# Worked example: density, density of states near the Fermi level and mean nearest-neighbour distance of crystals that contain silicon

Consider the following 12 crystals that contain silicon. Their density, density of states near the Fermi level and mean nearest-neighbour distance were calculated using VASP 6.6.1 at the PBEsol level, and the results are given in the table.

```
crystal	structure	density (g/cm³)	DOS within 0.2 eV of the Fermi level (states/eV per atom)	mean nearest-neighbour distance (Å)
Si4Ge2PbC3	I-4m2	5.338	0.12	2.08
CoNi3Si2Ge2	P4mm	7.590	0.22	2.35
NiPd5Si3	Amm2	9.248	0.22	2.42
TiSi	P6_3/mmc	3.147	0.27	2.45
LaAu2Si2	I4/mmm	10.272	0.27	2.62
ZrHf2IrSi4	Pm	9.776	0.37	2.55
Si7C	C2/m	2.337	0.40	2.14
NaSi	CsCl type	2.172	0.40	2.94
Hf2NbSiC4	P3m1	7.901	0.41	2.03
NiPd3Ru2Si3	Pm	9.255	0.59	2.35
ZrMoSi	Fmmm	7.411	0.73	2.60
Co3Si2	P-6m2	6.735	0.90	2.25
```

The density does not follow the density of states near the Fermi level in any obvious way here. No crystal in the table exceeds the density of states near the Fermi level of Co3Si2, which is 0.90 states/eV per atom, and none falls below that of Si4Ge2PbC3, which is 0.12 states/eV per atom.